Calculations with PBE in CP2K 2026.2 provide the density of states near the Fermi level and work function of the 16 films with (001) faces that contain silicon shown in the table below. The crystal structures had been relaxed beforehand with PBEsol.

```json
[
  {"crystal": "CoPtSiGe(001)", "crystal structure": "P2_1", "film": "16.5 Å", "DOS within 0.2 eV of the Fermi level (states/eV per atom)": 0.40, "work function (eV)": 5.213},
  {"crystal": "CoPtSi2(001)", "crystal structure": "P2_1", "film": "14.1 Å", "DOS within 0.2 eV of the Fermi level (states/eV per atom)": 0.34, "work function (eV)": 5.072},
  {"crystal": "Ni3PtSi4(001)", "crystal structure": "–", "film": "11 Å, Pt at the surface", "DOS within 0.2 eV of the Fermi level (states/eV per atom)": 0.32, "work function (eV)": 4.620},
  {"crystal": "PdSi(001)", "crystal structure": "Pnma", "film": "15.2 Å", "DOS within 0.2 eV of the Fermi level (states/eV per atom)": 0.37, "work function (eV)": 4.538},
  {"crystal": "WMoSi4(001)", "crystal structure": "I4_1/amd", "film": "11.7 Å", "DOS within 0.2 eV of the Fermi level (states/eV per atom)": 0.38, "work function (eV)": 4.530},
  {"crystal": "TaNbMoSi6(001)", "crystal structure": "–", "film": "13 Å, Mo at the surface", "DOS within 0.2 eV of the Fermi level (states/eV per atom)": 0.48, "work function (eV)": 4.441},
  {"crystal": "CoNiSiGe(001)", "crystal structure": "P2_1/m", "film": "5.8 Å", "DOS within 0.2 eV of the Fermi level (states/eV per atom)": 0.59, "work function (eV)": 4.360},
  {"crystal": "NbSi2(001)", "crystal structure": "I4/mmm", "film": "16.4 Å", "DOS within 0.2 eV of the Fermi level (states/eV per atom)": 0.32, "work function (eV)": 4.356},
  {"crystal": "TaSiGe(001)", "crystal structure": "C2", "film": "6.7 Å", "DOS within 0.2 eV of the Fermi level (states/eV per atom)": 0.77, "work function (eV)": 4.260},
  {"crystal": "HfTiSi4(001)", "crystal structure": "P2/c", "film": "8.4 Å", "DOS within 0.2 eV of the Fermi level (states/eV per atom)": 0.53, "work function (eV)": 4.179},
  {"crystal": "Ta2MoSi6(001)", "crystal structure": "C222", "film": "19.6 Å", "DOS within 0.2 eV of the Fermi level (states/eV per atom)": 0.49, "work function (eV)": 4.145},
  {"crystal": "W3Si4Ge2(001)", "crystal structure": "C2/m", "film": "13.5 Å", "DOS within 0.2 eV of the Fermi level (states/eV per atom)": 0.46, "work function (eV)": 4.123},
  {"crystal": "Ta2WSi6(001)", "crystal structure": "C222", "film": "19.6 Å", "DOS within 0.2 eV of the Fermi level (states/eV per atom)": 0.49, "work function (eV)": 4.114},
  {"crystal": "ZrSiGe(001)", "crystal structure": "C2/c", "film": "6.8 Å", "DOS within 0.2 eV of the Fermi level (states/eV per atom)": 0.71, "work function (eV)": 3.724},
  {"crystal": "TiNi2Si3(001)", "crystal structure": "–", "film": "8 Å, Ti at the surface", "DOS within 0.2 eV of the Fermi level (states/eV per atom)": 0.77, "work function (eV)": 3.720},
  {"crystal": "BaPtSi(001)", "crystal structure": "P2_13", "film": "9.9 Å", "DOS within 0.2 eV of the Fermi level (states/eV per atom)": 0.51, "work function (eV)": 2.987}
]
```

At the extremes of the table are CoPtSiGe(001), whose work function of 5.213 eV is the largest work function listed, and BaPtSi(001), whose work function of 2.987 eV is the smallest work function. The table shows a broad inverse tendency: where the density of states near the Fermi level is higher, the work function is usually smaller. CoNiSiGe(001) departs from this tendency. Its density of states near the Fermi level is higher than that of W3Si4Ge2(001) (0.59 states/eV per atom against 0.46 states/eV per atom), yet its work function is larger (4.360 eV against 4.123 eV). The mean work function is 4.882 eV among the 3 crystals that contain cobalt and 4.134 eV among those that do not.